## Films that contain oxygen, calculated ionisation energy, electron affinity and minimum direct gap

The 8 films that contain oxygen in the table come with their ionisation energy, electron affinity and minimum direct gap. These are PBEsol results from GPAW 26.7.0. We did not relax the structures again here. They had already been relaxed with PBE.

```
crystal	crystal structure	film	ionisation energy (eV)	electron affinity (eV)	minimum direct gap (eV)
ZnO(10-10)	wurtzite	5.7 Å	5.939	4.66	1.276
GeO2(001)	P4_12_12	11.0 Å	8.132	6.10	2.037
MgSiO3(0001)	R-3	4.6 Å	4.542	1.19	3.524
GaInO3(0001)	R-3	9.5 Å	6.384	4.70	1.727
CdSO4(100)	Pmn2_1	6.6 Å	7.480	4.80	2.962
Ba2SnO4(001)	I4/mmm	6.7 Å	3.636	1.41	2.321
CaV2O6(010)	C2/m	3.7 Å	7.184	4.74	2.491
SiO2(0001)	P3_121	11.0 Å	8.389	4.73	3.697
```

Where the ionisation energy is higher, the electron affinity is usually larger too. SiO2(0001) breaks the pattern when set beside CdSO4(100). Its ionisation energy is higher (8.389 eV against 7.480 eV). Its electron affinity, however, is smaller (4.73 eV against 4.80 eV).